All the values in the table below come from calculations, not measurements: LAK in VASP was used to work out the mean nearest-neighbour distance, effective hole mass and band gap of 11 crystals of four elements.

| crystal | mean nearest-neighbour distance (Å) | hole mass (mₑ) | band gap (eV) |
|---|---|---|---|
| LaYH6O6 (P-6) | 1.1865 | 1.11 | 4.1 |
| SrCa2AsBr3 (P4/mmm) | 3.0231 | 0.41 | 1.9 |
| Na4WMoO8 (F-43m) | 1.9526 | 8.23 | 4.9 |
| Al5Ga2In3As10 (Pm) | 2.5070 | 0.21 | 1.2 |
| GaBSbP (P3m1) | 2.1774 | 0.24 | 1.1 |
| ZnGa2SnN4 (Pm) | 1.9818 | 0.42 | 0.8 |
| Sr2HfPbO6 (Fm-3m) | 2.2436 | 1.30 | 3.0 |
| BaHfAl2O6 (P4/mmm) | 2.0029 | 2.10 | 2.6 |
| BaSrW2O8 (I-4) | 1.9477 | 2.75 | 5.0 |
| LuYH6O6 (P-6) | 1.1697 | 1.10 | 4.2 |
| Li2WSnO6 (R3) | 1.9500 | 2.60 | 3.3 |

In most cases, a crystal whose mean nearest-neighbour distance is larger has a smaller band gap. Compare SrCa2AsBr3 with ZnGa2SnN4. Although SrCa2AsBr3 has the larger mean nearest-neighbour distance of the two (3.0231 Å and 1.9818 Å), its band gap of 1.9 eV is larger than the 0.8 eV of ZnGa2SnN4.

Bear in mind that these calculations cannot show whether every one of these crystals can be made. Some of them exist only on paper.